## Density of states near the Fermi level and degree of spin polarisation near the Fermi level of crystals that contain ruthenium

Values of density of states near the Fermi level and degree of spin polarisation near the Fermi level were computed with r2SCAN in VASP 6.6.1 for 7 crystals that contain ruthenium. They are listed below. Before the calculations, the structures were relaxed using PBEsol. The mean atomic mass depends only on the formula and is therefore not a calculated result.

```
crystal      structure  DOS within 0.2 eV of the Fermi level (states/eV per atom)  degree of spin polarisation (%)  mean atomic mass (u)
TaCo2Ru2Mo        Imm2                                                      0.971                                4                    99
CoNiPtRu3         P4mm                                                      1.147                                4                   103
CoRu2         P6_3/mmc                                                      0.883                                9                    87
CoIrRu            I4mm                                                      1.000                               12                   117
Ta4Co4NiRu      P4/mmm                                                      0.589                               25                   112
Mn3In2Ru3C2       P4mm                                                      0.470                               25                    72
Mn6PtRuN2       P4/mmm                                                      0.681                               28                    65
```

There is a tendency for the density of states near the Fermi level to be lower in crystals whose degree of spin polarisation near the Fermi level is higher. Mn6PtRuN2 has a higher degree of spin polarisation near the Fermi level than Mn3In2Ru3C2 (28 % against 25 %), but its density of states near the Fermi level is higher (0.681 states/eV per atom against 0.470 states/eV per atom).

It should be kept in mind that these calculations do not establish whether each crystal can be made, and some are known only on paper.